## Crystals of space group P2/m: transverse speed of sound, band gap and Young's modulus

Calculated with r2SCAN in the unnamed code, the transverse speed of sound, band gap and Young's modulus of 12 crystals of space group P2/m are collected in the table below.

| crystal | transverse speed of sound (km/s) | band gap (eV) | Young's modulus (GPa) |
|---|---|---|---|
| NbMo3 | 3.3 | 0.0 | 280.1 |
| TaNbMo2 | 2.5 | 0.0 | 203.9 |
| WMo3 | 3.3 | 0.0 | 351.2 |
| NbWMo2 | 3.1 | 0.0 | 299.1 |
| HfVMo2 | 2.3 | 0.0 | 155.5 |
| Mg3HgO4 | 3.2 | 0.7 | 175.3 |
| FeRuSe4 | 3.6 | 0.8 | 228.6 |
| ZrSi3O8 | 6.0 | 1.8 | 424.1 |
| SiGe3O8 | 5.3 | 3.2 | 408.0 |
| Mg3ZnO4 | 5.1 | 3.7 | 285.5 |
| Si3SnO8 | 5.8 | 3.9 | 433.2 |
| ZrHf3O8 | 3.6 | 4.3 | 274.6 |

The 6 crystals that contain oxygen have a mean band gap of 2.9 eV, the others one of 0.1 eV. In most cases, the crystals whose band gap is larger also have a higher transverse speed of sound. Not every pair follows this. For ZrHf3O8, the band gap is larger than for ZrSi3O8 (4.3 eV against 1.8 eV), but the transverse speed of sound is lower (3.6 km/s against 6.0 km/s).